Calculations with PBE+D3(BJ) in SIESTA gave the surface energy, band gap, mean nearest-neighbour distance and ionisation energy shown below for 10 films with (11-20) faces.

```
crystal	crystal structure	film	surface energy (J/m²)	band gap (eV)	mean nearest-neighbour distance (Å)	ionisation energy (eV)
MgSnN2(11-20)	R3m	6.8 Å	1.63	0.41	2.035	5.1
ZnCdO2(11-20)	R3m	6.7 Å	1.07	1.05	1.987	5.7
LuCuIN(11-20)	P3m1	3.7 Å	0.89	1.94	2.068	4.0
Li3As(11-20)	P6/mmm	11.3 Å	0.78	0.81	2.438	3.8
In2AsP(11-20)	R3m	8.6 Å	0.73	1.13	2.587	4.9
MgCdSeS(11-20)	P3m1	4.2 Å	0.55	2.90	2.466	6.3
CdZnS2(11-20)	R3m	4.0 Å	0.53	2.62	2.347	6.2
Cd2SeS(11-20)	P3m1	8.6 Å	0.46	1.87	2.550	6.1
CdSe(11-20)	wurtzite	6.4 Å	0.46	1.90	2.640	5.9
RbLaCl4(11-20)	R-3m	5.1 Å	0.25	4.28	2.851	6.7
```

As a rule, the ionisation energy is higher for the crystals whose band gap is larger. One exception is LuCuIN(11-20) against ZnCdO2(11-20): LuCuIN(11-20) has the larger band gap (1.94 eV against 1.05 eV), yet its ionisation energy is lower (4.0 eV against 5.7 eV).